The table below lists the surface energy, electron affinity, minimum direct gap and mean nearest-neighbour distance of 10 films with (11-20) faces, all calculated with r2SCAN in VASP.

```
crystal	crystal structure	film	surface energy (J/m²)	electron affinity (eV)	minimum direct gap (eV)	mean nearest-neighbour distance (Å)
RbYS2(11-20)	R-3m	6.1 Å	0.764	2.092	2.199	2.8184
Pb3Se2S(11-20)	P-3m1	8.5 Å	0.299	3.305	1.557	2.7976
HgCdTe2(11-20)	R3m	7.0 Å	0.228	3.956	1.324	2.7931
GaHgSbTe(11-20)	R3m	6.6 Å	0.322	4.557	0.865	2.6612
Hg2TeSe(11-20)	R3m	9.1 Å	0.123	4.422	0.888	2.6590
MgSe(11-20)	wurtzite	10.5 Å	0.514	3.028	3.497	2.5237
Al2GaAs3(11-20)	P3m1	8.0 Å	0.804	4.069	1.742	2.4313
HfSiC2(11-20)	R3m	6.6 Å	1.693	2.792	1.111	1.9132
AlInO3(11-20)	R3c	7.7 Å	1.493	4.453	2.328	1.9002
GaSiO3(11-20)	P-31m	9.4 Å	1.279	3.775	3.929	1.7594
```

Crystals with a higher surface energy tend to have a smaller mean nearest-neighbour distance, although the trend is not strict. One exception is worth pointing out: RbYS2(11-20) has a higher surface energy than Hg2TeSe(11-20) (0.764 J/m² against 0.123 J/m²), but its mean nearest-neighbour distance is larger, 2.8184 Å compared with 2.6590 Å.

Another exception is found with HfSiC2(11-20) and GaSiO3(11-20). HfSiC2(11-20) has the higher surface energy of the two (1.693 J/m² against 1.279 J/m²), yet its mean nearest-neighbour distance is larger than that of GaSiO3(11-20) (1.9132 Å against 1.7594 Å). Of all the crystals in the table, RbYS2(11-20) has the largest mean nearest-neighbour distance, at 2.8184 Å, and GaSiO3(11-20) the smallest mean nearest-neighbour distance, at 1.7594 Å.